## How crystals of two elements compare in mean nearest-neighbour distance, minimum direct gap and density

Calculations with optB88-vdW in VASP supply the mean nearest-neighbour distance, minimum direct gap and density of 13 crystals of two elements, which the following table sets side by side. We take the mean atomic mass straight from each formula rather than from the calculations.

```
crystal,structure,mean nearest-neighbour distance (Å),mean atomic mass (u),minimum direct gap (eV),density (g/cm³)
Li3Sb,Fm-3m,2.8336,35.6,2.46,3.4
MgTe,P4_2/mnm,2.7844,76.0,2.35,3.6
ZrSe2,P4_2/nmc,2.6956,83.1,0.56,5.7
MgS,rock salt,2.6039,28.2,3.80,2.7
SnS2,Fd-3m,2.6033,60.9,1.09,4.2
SnS2,Ibam,2.4517,60.9,1.75,3.5
MoS2,R3m,2.4210,53.4,1.66,4.9
SiGe,wurtzite,2.4169,50.4,0.42,3.8
Ag2S,Pn-3m,2.3458,82.6,1.57,5.2
Ga2O3,C2/m,1.8838,37.5,2.12,5.7
Se2C,Pbcn,1.7106,56.7,1.96,3.2
SiC5,P3m1,1.5940,14.7,3.40,3.3
CO2,Cmce,1.1732,14.7,7.05,1.8
```

Split the table in two: 3 crystals contain carbon and average a density of 2.8 g/cm³, and the remaining ones average 4.3 g/cm³. Crystals with a higher density mostly have a smaller minimum direct gap. The trend does not hold for Ga2O3 and SiGe. The density of Ga2O3 (5.7 g/cm³) exceeds that of SiGe (3.8 g/cm³), while the minimum direct gap of Ga2O3 (2.12 eV) is larger than the 0.42 eV of SiGe.